The table below gives the band gap, ionisation energy and mean nearest-neighbour distance of 12 films that contain indium, calculated with PBEsol in Quantum ESPRESSO 7.5.

```
crystal	crystal structure	film	band gap (eV)	ionisation energy (eV)	mean nearest-neighbour distance (Å)
ScInO3(0001)	R-3	4.8 Å	2.193	5.4	2.005
GaInO3(100)	C2/m	6.3 Å	1.972	6.8	1.913
ScGa2InO6(10-10)	P-3m1	11.5 Å	1.888	6.4	1.961
AlIn2As3(11-20)	P3m1	4.2 Å	1.623	5.3	2.501
In3SbP2(11-20)	P3m1	4.3 Å	1.535	5.2	2.539
GaInS3(11-20)	R3c	12.7 Å	1.429	6.6	2.294
Sc3In2N5(010)	Immm	6.9 Å	0.845	4.1	2.229
In4AsP2N(11-20)	R3m	8.1 Å	0.757	5.2	2.381
Ga2In2SbAs3(010)	Cm	10.6 Å	0.576	4.8	2.529
ScInN2(10-10)	R-3m	3.7 Å	0.438	4.4	2.125
ScAlInN3(11-20)	P3m1	6.2 Å	0.334	4.5	2.011
YScIn2N4(010)	Cm	6.6 Å	0.321	4.1	2.138
```

The band gap is largest for ScInO3(0001) and smallest for YScIn2N4(010), with values of 2.193 eV and 0.321 eV. As a rule, the ionisation energy is higher where the band gap is larger, though the trend is not strict.

The trend does not hold for Sc3In2N5(010) and ScAlInN3(11-20). Although Sc3In2N5(010) has a larger band gap (0.845 eV versus 0.334 eV), its ionisation energy is lower, at 4.1 eV compared with 4.5 eV. A further case is ScInO3(0001) compared with GaInS3(11-20). Although ScInO3(0001) has the larger band gap (2.193 eV versus 1.429 eV), its ionisation energy is lower, at 5.4 eV versus 6.6 eV. Of the crystals listed, 3 contain oxygen. Their mean band gap is 2.018 eV, compared with 0.873 eV for the others.